## Calculated values of degree of spin polarisation near the Fermi level, maximum atomic spin moment and density of states near the Fermi level, crystals of space group Amm2

For 9 crystals of space group Amm2, the degree of spin polarisation near the Fermi level, maximum atomic spin moment and density of states near the Fermi level were calculated with PBEsol in VASP. The results are given below.

```json
[
  {"crystal": "Gd2SiGe", "degree of spin polarisation (%)": 25.1, "max. spin moment of an atom (μB)": 6.9, "DOS within 0.2 eV of the Fermi level (states/eV per atom)": 0.69},
  {"crystal": "Al2Co3Ni", "degree of spin polarisation (%)": 63.0, "max. spin moment of an atom (μB)": 1.6, "DOS within 0.2 eV of the Fermi level (states/eV per atom)": 0.98},
  {"crystal": "Mn2CrNi3P3", "degree of spin polarisation (%)": 23.1, "max. spin moment of an atom (μB)": 2.4, "DOS within 0.2 eV of the Fermi level (states/eV per atom)": 0.73},
  {"crystal": "Fe3CoNiPd", "degree of spin polarisation (%)": 55.3, "max. spin moment of an atom (μB)": 2.7, "DOS within 0.2 eV of the Fermi level (states/eV per atom)": 0.86},
  {"crystal": "Co3NiSn2", "degree of spin polarisation (%)": 54.8, "max. spin moment of an atom (μB)": 0.9, "DOS within 0.2 eV of the Fermi level (states/eV per atom)": 1.20},
  {"crystal": "Fe3NiSi2", "degree of spin polarisation (%)": 29.6, "max. spin moment of an atom (μB)": 1.8, "DOS within 0.2 eV of the Fermi level (states/eV per atom)": 0.81},
  {"crystal": "Mn3Ga2Fe3", "degree of spin polarisation (%)": 30.6, "max. spin moment of an atom (μB)": 1.7, "DOS within 0.2 eV of the Fermi level (states/eV per atom)": 0.90},
  {"crystal": "Co3NiSi2", "degree of spin polarisation (%)": 26.7, "max. spin moment of an atom (μB)": 0.7, "DOS within 0.2 eV of the Fermi level (states/eV per atom)": 0.87},
  {"crystal": "Mn3W3B4", "degree of spin polarisation (%)": 13.8, "max. spin moment of an atom (μB)": 1.9, "DOS within 0.2 eV of the Fermi level (states/eV per atom)": 0.55}
]
```

The largest and smallest values of degree of spin polarisation near the Fermi level are found for Al2Co3Ni (63.0 %) and Mn3W3B4 (13.8 %) respectively. In general, a higher degree of spin polarisation near the Fermi level goes with a higher density of states near the Fermi level in this table. Compare Fe3CoNiPd and Mn3Ga2Fe3: the degree of spin polarisation near the Fermi level is 55.3 % for Fe3CoNiPd and 30.6 % for Mn3Ga2Fe3, so Fe3CoNiPd has the higher degree of spin polarisation near the Fermi level. Its density of states near the Fermi level is nevertheless lower, at 0.86 states/eV per atom against 0.90 states/eV per atom. For Fe3CoNiPd and Co3NiSn2, the degree of spin polarisation near the Fermi level hardly differs (55.3 % against 54.8 %), whereas the density of states near the Fermi level differs markedly (0.86 states/eV per atom against 1.20 states/eV per atom). A mean degree of spin polarisation near the Fermi level of 49.9 % is found for the 4 crystals that contain cobalt. The other crystals average 24.4 %.